### Comparing sheets that contain tellurium by energy above the bulk and band gap

The table below lists the energy above the bulk and band gap of 11 sheets that contain tellurium, all calculated with r2SCAN+D3(BJ) in the unnamed plane-wave code.

| crystal | form | energy above the bulk (J/m²) | band gap (eV) |
|---|---|---|---|
| TaTeS | single layer | 0.46 | 0.00 |
| Mo5Te2Se8 | 2 layers | 0.45 | 1.25 |
| Zr2Te3Se | 2 layers | 0.37 | 0.00 |
| Hf3TiTe8 | single layer | 0.33 | 0.00 |
| In2Bi2Sb2Te9 | 2 layers | 0.32 | 0.39 |
| BiSb5Te9 | 2 layers | 0.32 | 0.67 |
| Bi3SbTe3Se3 | single layer | 0.31 | 1.11 |
| Bi2Sb2Te5Se | single layer | 0.31 | 0.92 |
| Bi3SbTe6 | 3 layers | 0.31 | 0.69 |
| GaTeCl | 3 layers | 0.25 | 2.59 |
| In4TeSeS2 | 3 layers | 0.24 | 1.26 |

On the whole, the energy above the bulk and the band gap move in opposite directions: a higher energy above the bulk tends to come with a smaller band gap. The trend breaks for Mo5Te2Se8 and In2Bi2Sb2Te9. Mo5Te2Se8 has an energy above the bulk of 0.45 J/m² and In2Bi2Sb2Te9 one of 0.32 J/m², yet the band gap is 1.25 eV for Mo5Te2Se8 and 0.39 eV for In2Bi2Sb2Te9, so larger for Mo5Te2Se8. Of all crystals in the table, TaTeS has the highest energy above the bulk (0.46 J/m²) and In4TeSeS2 the lowest energy above the bulk (0.24 J/m²).